### Band gap, density and volume per atom of crystals of space group Pmc2_1 that contain tellurium

For 12 crystals of space group Pmc2_1 that contain tellurium we calculated the band gap, density and volume per atom with PBEsol, using VASP, and the results are collected in the table below. The column of mean atomic masses is derived from the formulas, not from the calculations.

```
crystal       band gap (eV)  mean atomic mass (u)  density (g/cm³)  volume per atom (Å³)
MgCdTe2                1.48                    98              4.8                  33.8
AuPTeI                 0.00                   121              7.5                  26.8
AgAuHg2Te2I2           0.58                   152              7.8                  32.5
ZnBeTe2                1.57                    82              5.5                  24.9
Sn2TeSe                0.00                   111              6.5                  28.2
Hg2TeSe                0.00                   152              7.9                  31.8
Fe2TeC                 0.00                    63              8.5                  12.2
Zn2TeSe                1.03                    84              5.6                  25.1
ZnCdTe2                0.87                   108              5.8                  31.0
Cd2TeSe                0.49                   108              5.8                  31.1
LiTeH                  1.86                    45              3.4                  22.3
HgCdTe2                0.00                   142              6.8                  34.5
```

The band gap tends to run against the density, being smaller for most crystals whose density is higher. A counterexample is AgAuHg2Te2I2, whose density (7.8 g/cm³) is higher than that of Sn2TeSe (6.5 g/cm³) but whose band gap (0.58 eV) is larger than the value for Sn2TeSe (0.00 eV). The mean band gap is 1.16 eV among the 3 crystals that contain zinc and 0.49 eV among those that do not. The band gap drops steadily along Zn2TeSe 1.03 eV, Cd2TeSe 0.49 eV, Hg2TeSe 0.00 eV, as one element is replaced by the next heavier member of its group.